The table lists mean nearest-neighbour distance, formation energy and density of states near the Fermi level for 11 crystals of space group R-3m, calculated with PBEsol in VASP.

```
crystal     mean nearest-neighbour distance (Å)  formation energy (eV/atom)  DOS within 0.2 eV of the Fermi level (states/eV per atom)
Cd4SnTe5                                  2.997                       -0.28                                                        0.2
CsTlH2                                    2.702                        0.14                                                        0.2
Li3Ga2                                    2.638                       -0.34                                                        0.2
Zn4SnS5                                   2.545                       -0.51                                                        0.1
Cu6Au                                     2.519                        0.06                                                        0.3
Ti2VMn4W                                  2.493                       -0.30                                                        0.6
ZrTa2Nb2N5                                2.192                       -1.32                                                        0.4
Zr2HfTi2N5                                2.188                       -1.93                                                        0.4
HfTiN2                                    2.169                       -1.95                                                        0.4
Zr2Ti2VN5                                 2.148                       -1.75                                                        0.5
TiTaO4                                    2.076                       -2.77                                                        0.7
```

Of the crystals listed, Cd4SnTe5 has the largest mean nearest-neighbour distance and TiTaO4 the smallest. The table shows a tendency toward a higher formation energy in crystals with a larger mean nearest-neighbour distance.

The tendency does not hold for Li3Ga2 and Cu6Au. Although the mean nearest-neighbour distance of Li3Ga2 (2.638 Å) is larger than that of Cu6Au (2.519 Å), its formation energy (-0.34 eV/atom) is lower than that of Cu6Au (0.06 eV/atom). The same departure occurs for Zn4SnS5 relative to Ti2VMn4W: with mean nearest-neighbour distance at 2.545 Å against 2.493 Å, the formation energy of Zn4SnS5 is lower, at -0.51 eV/atom against -0.30 eV/atom. Whether each crystal can be synthesized is not established by these calculations, and some are known only on paper.